For 8 crystals that contain niobium we have calculated the densities of states near the Fermi level with SCAN, using VASP, and the results are collected in the following table. The starting point for these calculations was a set of structures already relaxed with rev-vdW-DF2. The column for the mean atomic mass requires no calculation, as it is given by the formula of each crystal.

```
crystal    structure  mean atomic mass (u)  DOS within 0.2 eV of the Fermi level (states/eV per atom)
NbWSeS3         P3m1                    75                                                       0.45
NbWSe4            Cm                    99                                                       0.46
NbWTe2Se2      P-6m2                   115                                                       0.59
NbWS4             Cm                    67                                                       0.41
NbWS4          P-6m2                    67                                                       0.41
NbSnS4          C2/m                    57                                                       0.41
NbMoSnSe6       P3m1                    87                                                       0.40
NbWTe4            Cm                   131                                                       0.49
```

The density of states near the Fermi level is highest for NbWTe2Se2, where it reaches 0.59 states/eV per atom, and lowest for NbMoSnSe6, where it comes to 0.40 states/eV per atom. On the whole, crystals with a higher density of states near the Fermi level also tend to have a higher mean atomic mass, although the trend is not without exceptions.

The tendency does not hold for NbWS4 (Cm) and NbMoSnSe6. With a higher density of states near the Fermi level (0.41 states/eV per atom against 0.40 states/eV per atom), NbWS4 (Cm) still has a lower mean atomic mass (67 u against 87 u). Consider NbWS4 (Cm) 0.41 states/eV per atom, NbWSe4 0.46 states/eV per atom, NbWTe4 0.49 states/eV per atom. Here one element moves down its group of the periodic table, and the density of states near the Fermi level grows steadily from one member to the next. Splitting the table into the 4 crystals that contain sulfur and those that do not, we find mean values of the density of states near the Fermi level of 0.42 states/eV per atom and 0.48 states/eV per atom respectively.